All values in the table come from PET-OMAD-S calculations in UPET 0.3.1, and they cover the lattice parameter a, lattice parameter b and Debye temperature of 7 crystals of space group Fmmm that contain silicon.

```
crystal,a (Å),b (Å),elastic Debye temperature (K)
W2MoSi6,4.5243,7.820,602
TiMoSi,4.9496,8.251,520
NbMoSi,4.9947,8.414,467
HfMoSi,5.0592,8.431,396
TaMoSi,4.9648,8.446,411
ZrTaSi,5.1818,8.743,393
HfTaSi,5.1224,8.759,353
```

There is a tendency for a higher Debye temperature to come with a smaller lattice parameter b. TaMoSi and HfMoSi go the other way. The Debye temperature is 411 K for TaMoSi and 396 K for HfMoSi, so higher for TaMoSi, but the lattice parameter b of TaMoSi is larger, 8.446 Å against 8.431 Å. Of all the crystals here, W2MoSi6 has the highest Debye temperature (602 K) and HfTaSi the lowest (353 K).